Density, mean nearest-neighbour distance and formation energy in a set of crystals of space group R-3m

Here are 10 crystals of space group R-3m. The columns show density, mean nearest-neighbour distance and formation energy. These are calculated values. The method is MACE-MPA-0, and the program is MACE. One column is not computed: the mean atomic mass. It is taken from the formula.

| crystal | density (g/cm³) | mean nearest-neighbour distance (Å) | mean atomic mass (u) | formation energy (eV/atom) |
|---|---|---|---|---|
| Ca8ZnCuO10 | 3.8 | 2.3476 | 30.48 | −2.64 |
| AgSbTe2 | 7.0 | 3.0490 | 121.21 | −0.12 |
| Ti5Al2C3 | 4.2 | 2.2553 | 32.93 | −0.79 |
| ZnGeO2 | 5.9 | 2.2377 | 42.50 | −1.04 |
| V2WMo2C5 | 9.0 | 2.1269 | 53.77 | −0.06 |
| WMoN2 | 12.1 | 2.1995 | 76.95 | 0.01 |
| HgSn3S4 | 5.9 | 2.8607 | 85.62 | −0.31 |
| GaAgTe2 | 7.1 | 2.9247 | 108.20 | −0.17 |
| TiNi | 6.5 | 2.5930 | 53.28 | −0.13 |
| Zr2HfGe2O10 | 7.0 | 2.0966 | 44.41 | −2.58 |

The top value of the formation energy belongs to WMoN2: 0.01 eV/atom. The bottom value belongs to Ca8ZnCuO10: −2.64 eV/atom. The density tends to follow the formation energy. Crystals whose formation energy is higher mostly have a density that is higher. HgSn3S4 and Zr2HfGe2O10 break this trend. HgSn3S4 has the higher formation energy of the two, −0.31 eV/atom against −2.58 eV/atom. Yet its density is lower: 5.9 g/cm³ against 7.0 g/cm³. Averages help here. The 3 crystals that contain oxygen reach a mean formation energy of −2.09 eV/atom. The rest give a mean of −0.22 eV/atom.